Calculated minimum direct gaps of crystals of space group Cmcm

We calculated the minimum direct gaps of 10 crystals of space group Cmcm with mBJ, using VASP. The results are given in the table. Structural relaxation had been done with r2SCAN before these calculations. The mean atomic mass follows directly from the formula and was not calculated.

```
crystal    mean atomic mass (u)  minimum direct gap (eV)
CaSeO4                    30.51                    6.810
BaSrZr2O6                 50.34                    4.378
Al2SiO5                   20.26                    7.750
Ag2Te                    114.45                    0.873
ZnPtO3                    61.69                    2.589
ZrAl2O5                   28.15                    5.916
CuAgSe                    83.46                    0.342
Ga2O3                     37.49                    3.671
SrSnO3                    50.87                    3.928
VAlO4                     23.65                    3.722
```

Where the minimum direct gap is larger, the mean atomic mass is usually lower. The tendency does not hold for CaSeO4 and VAlO4. Although the minimum direct gap of CaSeO4 is larger (6.810 eV against 3.722 eV), its mean atomic mass is higher (30.51 u against 23.65 u). The mean minimum direct gap is 5.796 eV over the 3 crystals that contain aluminium and 3.227 eV over the remaining ones. The minimum direct gap is largest for Al2SiO5 and smallest for CuAgSe.